## Longitudinal speed of sound, heat capacity at 300 K, Grüneisen parameter and density of crystals that contain iron

The table below lists the longitudinal speed of sound, heat capacity at 300 K, Grüneisen parameter and density of 11 crystals that contain iron, all calculated with PET-OMAD-S in UPET.

```
crystal	structure	longitudinal speed of sound (km/s)	isobaric heat capacity at 300 K (J/(K·mol of atoms))	Grüneisen parameter at 300 K	density (g/cm³)
NaFeAs	P4/nmm	4.251	23.34	1.004	4.961
SrFe2P2	I4/mmm	5.505	21.86	1.184	5.498
BaFe2P2	I4/mmm	5.011	22.19	1.584	5.984
BaFe2As2	I4/mmm	4.303	23.66	1.819	6.997
FeAs2	Pnnm	5.872	22.86	1.237	7.709
NbFeAs	half-Heusler	5.862	22.93	1.454	8.245
NbVFe2Sb2	P-4m2	5.454	23.12	1.629	8.424
Nb3VFe4Sb4	P-43m	5.535	23.27	1.892	8.614
MnFe	P4/mmm	7.296	23.30	2.224	9.126
HfFeSi	Pnma	5.367	22.40	1.578	10.270
TaFeSb	half-Heusler	4.747	23.50	1.893	11.659
```

On the whole, the Grüneisen parameter is larger where the density is higher, although the trend is not strict. Not every pair follows this pattern. Although HfFeSi has a higher density than BaFe2As2, 10.270 g/cm³ versus 6.997 g/cm³, its Grüneisen parameter of 1.578 is smaller than that of BaFe2As2, which is 1.819. Of all entries, TaFeSb shows the highest density and NaFeAs the lowest. If we separate the 3 crystals that contain antimony from the rest, their mean density is 9.566 g/cm³, against 7.349 g/cm³ for the others.